**Table of crystals of two elements with their maximum zone-centre phonon frequency without LO shift, minimum optical phonon frequency and mean nearest-neighbour distance**

Here we compare 10 crystals of two elements by their maximum zone-centre phonon frequency without LO shift, minimum optical phonon frequency and mean nearest-neighbour distance. All values come from calculations with optB86b-vdW in VASP.

| crystal | max. phonon at Γ, no LO shift (cm⁻¹) | min. optical phonon at Γ (cm⁻¹) | mean nearest-neighbour distance (Å) |
|---|---|---|---|
| ThSn3 (Cu3Au type) | 137 | 76.8 | 3.34 |
| Li2Sn (antifluorite) | 276 | 274.7 | 2.84 |
| MoTe2 (P6_3/mmc) | 285 | 25.3 | 2.73 |
| PtTe2 (CdI2 type) | 165 | 102.5 | 2.72 |
| LiGa (Fd-3m) | 359 | 167.1 | 2.69 |
| NbAs (I4_1md) | 260 | 143.8 | 2.63 |
| Pd2Si (antifluorite) | 316 | 186.4 | 2.47 |
| CoSi2 (fluorite) | 335 | 329.1 | 2.31 |
| ScB2 (P6/mmm) | 747 | 419.9 | 2.05 |
| NbB2 (P6/mmm) | 791 | 420.4 | 2.01 |

Crystals with a larger mean nearest-neighbour distance mostly have a lower maximum zone-centre phonon frequency without LO shift. The tendency does not hold for Li2Sn and PtTe2. Although Li2Sn has a larger mean nearest-neighbour distance (2.84 Å against 2.72 Å), its maximum zone-centre phonon frequency without LO shift is higher than that of PtTe2 (276 cm⁻¹ against 165 cm⁻¹).